We collect here the work function and density of states near the Fermi level of 6 sheets that contain sulfur. PBE calculations in Quantum ESPRESSO provide every value. Before these calculations, the crystal structures had been relaxed with PBE+D3(BJ).

```
crystal	form	work function (eV)	DOS within 0.2 eV of the Fermi level (states/eV per atom)
TaMoS4	2 layers	5.96	0.44
NbWS4	2 layers	5.91	0.46
ReWS4	single layer	4.37	0.48
TaS2	2 layers	5.11	0.49
ZrMo2S6	2 layers	6.00	0.58
VS2	4 layers	5.51	0.68
```

We find no clear connection between the work function and the density of states near the Fermi level among these crystals. TaMoS4 and ZrMo2S6 have nearly the same work function, 5.96 eV and 6.00 eV, but their density of states near the Fermi level differs clearly: 0.44 states/eV per atom against 0.58 states/eV per atom. The density of states near the Fermi level ranges from 0.44 states/eV per atom for TaMoS4 to 0.68 states/eV per atom for VS2.